Computed ionisation energy, band gap and electron affinity for films that contain nitrogen

Here we look at 6 films that contain nitrogen. For each one, the ionisation energy, band gap and electron affinity were computed with PBEsol+D3(BJ), using SIESTA 5.4.2, and the results are collected in the table. The geometry of each crystal comes from an earlier relaxation with r2SCAN, a separate method.

```
crystal           crystal structure    film  ionisation energy (eV)  band gap (eV)  electron affinity (eV)
MgGa2SiN4(100)                I-42m  11.4 Å                    5.77            0.2                     5.6
Si3As3N(0001)                P6_3/m   7.7 Å                    4.72            0.6                     4.1
Si2SnN4(010)                 P2_1/m   6.1 Å                    5.76            0.7                     5.1
AlIn2P2N(11-20)                P3m1   7.7 Å                    5.25            1.0                     4.3
Al3GaP2N2(11-20)               P3m1   8.7 Å                    5.01            1.0                     4.0
AlGa5N6(10-10)                 P31m   4.8 Å                    5.45            1.4                     4.1
```

Scanning the ionisation energy column, you will find the largest value for MgGa2SiN4(100), at 5.77 eV, and the smallest for Si3As3N(0001), at 4.72 eV. A crystal with a larger electron affinity will, more often than not, also have a higher ionisation energy. The trend breaks for Si3As3N(0001) and Al3GaP2N2(11-20): Si3As3N(0001) has a larger electron affinity (4.1 eV, against 4.0 eV for Al3GaP2N2(11-20)), but the ionisation energy of Si3As3N(0001) is lower, at 4.72 eV against 5.01 eV.